Crystals of three elements and their formation energies

The calculations cover 8 crystals of three elements. They were run with PBEsol in Quantum ESPRESSO 7.5. The table collects the resulting formation energies. The mean atomic mass follows from the formula, not from the calculations.

| crystal | mean atomic mass (u) | formation energy (eV/atom) |
|---|---|---|
| Ni3RuSi8 (C2/m) | 42 | -0.453 |
| Ge3Sn3N8 (Pm) | 49 | 0.059 |
| Zn4TeS3 (P-4m2) | 61 | -0.671 |
| Al6SbN5 (P3m1) | 29 | -1.148 |
| Zr3TiN2 (Pm) | 58 | -1.394 |
| TaZn2N3 (C2/m) | 59 | -0.428 |
| In5As4P (R3m) | 90 | -0.192 |
| Zr4W3N7 (C2/m) | 72 | -1.160 |

In this table, knowing the formation energy of a crystal tells us little about its mean atomic mass. Al6SbN5 and Zr4W3N7 are a useful pair. They share nearly the same formation energy (-1.148 eV/atom and -1.160 eV/atom). Yet their mean atomic mass is clearly different (29 u and 72 u).